This table collects 17 crystals of two elements. Their density, volume per atom and formation energy were calculated with GPAW at the r2SCAN level. Keep in mind that the mean atomic mass comes from the chemical formula, not from the calculations.

```
crystal,structure,density (g/cm³),volume per atom (Å³),mean atomic mass (u),formation energy (eV/atom)
Ga13Ge2,R-3m,5.0,23.5,70,0.06
NiSi2,I4/mmm,5.1,12.6,38,0.12
Al2Rh,antifluorite,5.2,16.6,52,-0.72
GaAs,Pa-3,5.7,21.2,72,-0.30
NiAs,zinc blende,6.2,18.0,67,0.04
La2O3,P-3m1,6.6,16.5,65,-3.68
TiGe2,I4/mmm,6.7,16.0,64,-0.22
Zr2N,rutile,6.8,16.1,65,-1.40
Ga6Mo,Fm-3m,7.2,16.9,73,0.09
AlMo3,Pm-3n,8.6,15.2,79,-0.26
ZnNi,P4/mmm,8.9,11.6,62,-0.24
CoCu3,P6_3/mmc,9.0,11.6,62,0.18
NbMo3,Cmmm,9.8,16.2,95,-0.06
V3Bi2,R-3m,9.8,19.3,114,0.09
NiRu2,fluorite,10.1,14.3,87,0.77
Cu7W,Fm-3m,10.6,12.4,79,0.36
PtSb,P6_3/mmc,10.7,24.6,158,-0.22
```

- Of all entries, Ga13Ge2 has the lowest density and PtSb the highest, at 5.0 g/cm³ and 10.7 g/cm³ respectively.
- Crystals with a higher mean atomic mass tend to have a higher density as well, though not in every case.
- The trend does not hold for GaAs and ZnNi. GaAs has a higher mean atomic mass than ZnNi (72 u and 62 u). Its density of 5.7 g/cm³ is still lower than the 8.9 g/cm³ of ZnNi.
- Why is GaAs less dense than ZnNi despite its heavier atoms? Each atom occupies more space (21.2 Å³ against 11.6 Å³), and that outweighs the extra mass.
- Of the crystals in the table, 3 contain gallium. Their mean density is 6.0 g/cm³, while the rest average 8.2 g/cm³.